We calculated the change in volume per atom and distance to the site's neighbours of 8 point defects in crystals that contain silicon with GFN1-xTB in tblite 0.8.0. The table reports the results.

| crystal | crystal structure | defect | change in volume (%) | mean distance to neighbours (Å) |
|---|---|---|---|---|
| SiC | I-4m2 | B-doped, −1.2% biaxial strain in the (001) plane, cell of 32 atoms | -1.6 | 1.7430 |
| SiGe | R3m | 6.25% C | -3.6 | 2.1595 |
| Si5GeSn4 | R3m | 20% P | -0.6 | 2.4994 |
| CoSi2 | fluorite | 25% Pd | 5.3 | 2.5070 |
| Si4GeSn | P3m1 | 12.5% P | -0.1 | 2.5148 |
| Si2Ge5Sn3 | R3m | 20% As | -0.1 | 2.5236 |
| Si5Sn | P3m1 | Bi-doped, cell of 24 atoms | 0.6 | 2.6608 |
| Si7Ge3Sn2 | P3m1 | Bi-doped, cell of 36 atoms | 0.6 | 2.6786 |

On the whole, the crystals with the larger change in volume per atom are also those with the larger distance to the site's neighbours. The tendency does not hold for CoSi2 with 25% Pd and Si2Ge5Sn3 with 20% As. Although the change in volume per atom is larger for CoSi2 with 25% Pd, at 5.3 % compared with -0.1 %, its distance to the site's neighbours of 2.5070 Å is smaller than the 2.5236 Å of Si2Ge5Sn3 with 20% As.